For 7 crystals of three elements, the table shows the band gaps. These were obtained from HSEsol calculations in the unnamed code. The structures used here come from an earlier relaxation with PBEsol. The column with the mean atomic mass is not a computed result. It is derived from the formula.

| crystal | structure | mean atomic mass (u) | band gap (eV) |
|---|---|---|---|
| Sc3InN4 | R-3m | 38.21 | 1.656 |
| BiVO4 | P4/mmm | 53.99 | 0.000 |
| Al2In3As5 | Imm2 | 77.30 | 1.200 |
| BaTiO3 | cubic perovskite | 46.64 | 3.205 |
| LiCrF4 | P2/m | 22.49 | 4.991 |
| ZrTi3O8 | P2 | 30.23 | 4.363 |
| ZnSnO3 | R32 | 46.42 | 2.866 |

The band gap is largest for LiCrF4, with 4.991 eV. It is smallest for BiVO4, with 0.000 eV. In most cases, a higher mean atomic mass goes with a smaller band gap. The tendency fails for BaTiO3 and Sc3InN4. Of the two, BaTiO3 has the higher mean atomic mass, with 46.64 u against 38.21 u. But the band gap of BaTiO3 is larger: 3.205 eV against 1.656 eV.